Calculated mean nearest-neighbour distance, band gap and surface energy of films that contain barium

Below are 6 films that contain barium. For each one, unnamed-code calculations at the r2SCAN+D3(BJ)-ATM level give the mean nearest-neighbour distance, band gap and surface energy shown.

| crystal | crystal structure | film | mean nearest-neighbour distance (Å) | band gap (eV) | surface energy (J/m²) |
|---|---|---|---|---|---|
| BaZrO3(100) | I4/mcm | 6.0 Å | 2.12 | 4.1 | 1.26 |
| Ba2ZrO4(100) | I4/mmm | 4.2 Å | 2.19 | 3.3 | 0.90 |
| BaCd2As2(10-11) | P-3m1 | 13.9 Å | 2.80 | 0.7 | 0.85 |
| BaNaP(10-10) | P-62m | 6.8 Å | 2.99 | 0.8 | 0.75 |
| Ba6NO3F2(010) | C2/m | 17.6 Å | 2.65 | 0.0 | 0.54 |
| BaZnF4(010) | Cmc2_1 | 21.8 Å | 2.10 | 5.4 | 0.43 |

The mean nearest-neighbour distance ranges from 2.10 Å for BaZnF4(010) up to 2.99 Å for BaNaP(10-10). You can see a tendency for the band gap to be smaller where the mean nearest-neighbour distance is larger. Compare BaNaP(10-10) and Ba6NO3F2(010): the mean nearest-neighbour distance is 2.99 Å for BaNaP(10-10) and 2.65 Å for Ba6NO3F2(010), while the band gap is 0.8 eV and 0.0 eV. So BaNaP(10-10) has the larger mean nearest-neighbour distance but a larger band gap.